The table below lists the mean nearest-neighbour distance and formation energy of 12 crystals that contain chromium, calculated with PBEsol in the unnamed code. No calculation is involved in the mean atomic mass, which is fixed by the chemical formula.

| crystal | structure | mean nearest-neighbour distance (Å) | mean atomic mass (u) | formation energy (eV/atom) |
|---|---|---|---|---|
| CrReS6 | P4/m | 2.162 | 53.82 | −0.2251 |
| CrAlWN3 | R32 | 2.053 | 50.81 | −0.6670 |
| CrAuS2 | R-3m | 2.477 | 78.27 | −0.1864 |
| Ti8Cr | I4/mmm | 2.654 | 48.33 | 0.0834 |
| HfCr2 | P6_3/mmc | 2.600 | 94.16 | −0.0857 |
| Mn2CrSe3 | C2/m | 2.552 | 66.46 | −0.3280 |
| Cs3V2CrF12 | Amm2 | 2.097 | 43.37 | −2.8513 |
| Cr4InAuTe8 | F-43m | 2.704 | 110.04 | −0.1430 |
| Ta5CrSi3C3 | Cm | 2.225 | 89.75 | −0.3474 |
| Cr3P | I-42m | 2.274 | 46.74 | −0.4059 |
| Cr3MoAs4 | P2/m | 2.473 | 68.95 | −0.1175 |
| Ti3Cr3Al2C4 | P-3m1 | 2.119 | 33.47 | −0.5041 |

Ordering the crystals by formation energy shows that the mean nearest-neighbour distance mostly follows. Those with a higher formation energy usually have a larger mean nearest-neighbour distance. A counterexample is provided by CrReS6 and Cr3P. The former has the higher formation energy, −0.2251 eV/atom as opposed to −0.4059 eV/atom, but the smaller mean nearest-neighbour distance, 2.162 Å as opposed to 2.274 Å. The comparison between HfCr2 and Cr4InAuTe8 yields an additional exception, since HfCr2 combines the higher formation energy (−0.0857 eV/atom versus −0.1430 eV/atom) with a mean nearest-neighbour distance that is smaller than that of Cr4InAuTe8 (2.600 Å versus 2.704 Å). Among the entries, Cr4InAuTe8 has the largest mean nearest-neighbour distance, at 2.704 Å, and CrAlWN3 has the smallest mean nearest-neighbour distance, at 2.053 Å.